The table below collects the extinction coefficient at 193 nm and formation energy for 9 crystals of two elements, computed with rev-vdW-DF2 in VASP. As for the mean atomic mass, that's read straight off the formula rather than computed.

```
crystal,extinction coefficient at 193 nm,mean atomic mass (u),formation energy (eV/atom)
P2S3 (Pnma),1.84,32,-0.1466
TiSe5 (Cmcm),1.29,74,-0.5873
PbS (Cmcm),1.92,120,-0.6280
MoSe2 (P6_3/mmc),2.04,85,-0.6825
TaS2 (R-3m),2.18,82,-1.1768
TiS2 (P6_3/mmc),1.81,37,-1.3196
CO2 (Cmce),0.00,15,-1.3754
Ge2O3 (R-3),0.84,39,-1.6103
Lu2S3 (Pnma),2.36,89,-2.1640
```

There's a trend here: go to a higher mean atomic mass and the extinction coefficient at 193 nm tends to be higher too. One exception is TiSe5 against P2S3: TiSe5 has the higher mean atomic mass (74 u against 32 u), yet its extinction coefficient at 193 nm is lower, 1.29 against 1.84.